Calculated with LDA in FLEUR MaX-R8.1, the density of states near the Fermi level and Fermi velocity of 6 crystals that contain nickel are listed here. Before these calculations, all structures had been relaxed with rev-vdW-DF2. Unlike the other columns, mean atomic mass is taken from the formula, not calculated.

```
crystal            DOS within 0.2 eV of the Fermi level (states/eV per atom)  mean atomic mass (u)  mean Fermi velocity (×10⁵ m/s)
MnNiTe2 (R3m)                                                          0.504                  92.2                           3.919
FeNiSe2 (P-4m2)                                                        0.967                  68.1                           2.374
NiTe2 (CdI2 type)                                                      0.564                 104.6                           5.761
MnNiS2 (R3m)                                                           0.782                  44.4                           2.490
MnNiSe2 (R3m)                                                          0.603                  67.9                           3.015
Ni2SeS (P4mm)                                                          1.177                  57.1                           3.152
```

Where the mean atomic mass is higher, the density of states near the Fermi level is mostly lower. FeNiSe2 and MnNiS2 go against this tendency. The mean atomic mass of FeNiSe2 is 68.1 u and that of MnNiS2 is 44.4 u, but the density of states near the Fermi level of FeNiSe2, 0.967 states/eV per atom, is higher than that of MnNiS2, 0.782 states/eV per atom.